Listed are 12 crystals that contain cobalt and their formation energy, mean nearest-neighbour distance and density. The calculations used rev-vdW-DF2 and were carried out in VASP 6.6.1.

```
crystal                formation energy (eV/atom)  mean nearest-neighbour distance (Å)  density (g/cm³)
Sr3Co2Se5Cl2 (I4/mmm)                     -1.2914                                 2.62            4.915
CoTe2 (P6_3/mmc)                          -0.0740                                 2.57            7.519
Co3Ni2Pd (P-3m1)                           0.0607                                 2.47            9.658
Nb3Co3Si2GeSn (Pm)                        -0.2928                                 2.39            7.498
BeFeCo2 (Heusler)                         -0.1657                                 2.34            7.655
Co2NiSi6 (P-3m1)                          -0.4492                                 2.30            4.959
CoPI (Pca2_1)                             -0.1773                                 2.28            5.622
CrCoCl6 (R3)                              -1.0389                                 2.26            3.233
Co2SeS (P4mm)                             -0.3936                                 2.20            5.811
CoAgO4 (Amm2)                             -0.2874                                 1.95            6.186
Co2OF2 (C2/m)                             -1.1064                                 1.89            4.006
CoNiO4 (Amm2)                             -0.8183                                 1.85            5.585
```

Crystals with a higher density tend to have a higher formation energy as well. Compare Sr3Co2Se5Cl2 with CrCoCl6. With 4.915 g/cm³ against 3.233 g/cm³, Sr3Co2Se5Cl2 has the higher density. Its formation energy, however, is lower, at -1.2914 eV/atom against -1.0389 eV/atom. Nb3Co3Si2GeSn and CoPI form a further exception. For Nb3Co3Si2GeSn the density is 7.498 g/cm³ and for CoPI it is 5.622 g/cm³, so Nb3Co3Si2GeSn has the higher density. Even so, the formation energy of Nb3Co3Si2GeSn, -0.2928 eV/atom, is lower than that of CoPI, -0.1773 eV/atom. At one end of the formation energy column stands Co3Ni2Pd with 0.0607 eV/atom. At the other end stands Sr3Co2Se5Cl2 with -1.2914 eV/atom.